Computed volume per atom, density, formation energy and density of states near the Fermi level of crystals of two elements

The values in the table were obtained from PBEsol calculations in the unnamed code and cover the volume per atom, density, formation energy and density of states near the Fermi level of 8 crystals of two elements.

| crystal | structure | volume per atom (Å³) | density (g/cm³) | formation energy (eV/atom) | DOS within 0.2 eV of the Fermi level (states/eV per atom) |
|---|---|---|---|---|---|
| NbW5 | Cmmm | 15.94 | 17.575 | -0.032 | 0.418 |
| ThZn2 | P6/mmm | 20.61 | 9.742 | -0.259 | 0.998 |
| TiPd2 | I4/mmm | 14.91 | 9.678 | -0.638 | 0.691 |
| In3Ag | P-6m2 | 22.70 | 8.270 | 0.024 | 0.389 |
| Cu2Sn3 | P6_3/mmc | 20.30 | 7.905 | -0.024 | 0.406 |
| Fe4N | P-43m | 10.45 | 7.543 | 0.199 | 1.189 |
| Be3Ni | Cu3Au type | 8.32 | 4.279 | -0.274 | 0.316 |
| SnC7 | Cm | 10.31 | 4.084 | 0.711 | 0.216 |

In3Ag gave the largest volume per atom of all the crystals listed (22.70 Å³), and Be3Ni gave the smallest volume per atom (8.32 Å³). Crystals with a higher density mostly had a larger volume per atom as well. NbW5 did not follow this tendency. Its density was higher than that of In3Ag (17.575 g/cm³ against 8.270 g/cm³), yet its volume per atom was smaller, at 15.94 Å³ against 22.70 Å³. We computed each density from the mean atomic mass and the volume per atom: mass in u divided by volume in Å³, times 1.6605, gives the density in g/cm³.